Calculated minimum direct gap and ionisation energy for films with (11-20) faces

The table below lists the minimum direct gap and ionisation energy of 14 films with (11-20) faces, all calculated with PW91 in GPAW. Keep in mind that the geometries come from a PBEsol relaxation carried out beforehand.

<table>
<tr><th>crystal</th><th>crystal structure</th><th>film</th><th>minimum direct gap (eV)</th><th>ionisation energy (eV)</th></tr>
<tr><td>BaCaF4(11-20)</td><td>R-3m</td><td>10.3 Å</td><td>5.4</td><td>6.378</td></tr>
<tr><td>GaInSbP(11-20)</td><td>R3m</td><td>4.2 Å</td><td>1.7</td><td>5.094</td></tr>
<tr><td>Al2AsP(11-20)</td><td>R3m</td><td>17.8 Å</td><td>1.4</td><td>5.373</td></tr>
<tr><td>MgZnNF(11-20)</td><td>P-6m2</td><td>3.5 Å</td><td>2.7</td><td>5.246</td></tr>
<tr><td>AlBN2(11-20)</td><td>P3m1</td><td>4.3 Å</td><td>2.0</td><td>4.962</td></tr>
<tr><td>Al2SbP(11-20)</td><td>R3m</td><td>8.2 Å</td><td>1.2</td><td>5.028</td></tr>
<tr><td>Zn2TeSe(11-20)</td><td>P3m1</td><td>6.2 Å</td><td>2.2</td><td>5.644</td></tr>
<tr><td>InN(11-20)</td><td>wurtzite</td><td>3.5 Å</td><td>1.5</td><td>5.552</td></tr>
<tr><td>Ga2InAs2P(11-20)</td><td>P3m1</td><td>8.1 Å</td><td>1.3</td><td>5.117</td></tr>
<tr><td>BeO(11-20)</td><td>wurtzite</td><td>5.4 Å</td><td>5.8</td><td>7.370</td></tr>
<tr><td>Li2HCl(11-20)</td><td>R-3m</td><td>15.0 Å</td><td>3.9</td><td>5.534</td></tr>
<tr><td>SrCaF4(11-20)</td><td>R-3m</td><td>7.9 Å</td><td>5.6</td><td>6.719</td></tr>
<tr><td>GeTe(11-20)</td><td>R3m</td><td>6.2 Å</td><td>0.6</td><td>4.796</td></tr>
<tr><td>CdS(11-20)</td><td>wurtzite</td><td>10.3 Å</td><td>1.8</td><td>6.098</td></tr>
</table>

Compare the ionisation energy with the minimum direct gap: where one is higher, the other is usually larger too. A counterexample is found in Al2AsP(11-20) and AlBN2(11-20): 5.373 eV against 4.962 eV in ionisation energy, so Al2AsP(11-20) has the higher ionisation energy, but 1.4 eV against 2.0 eV in minimum direct gap, so its minimum direct gap is smaller. Compare InN(11-20) and Li2HCl(11-20). The ionisation energy hardly differs (5.552 eV against 5.534 eV), while the minimum direct gap differs clearly (1.5 eV against 3.9 eV). No crystal in the table exceeds BeO(11-20) in minimum direct gap (5.8 eV), and none falls below GeTe(11-20) (0.6 eV).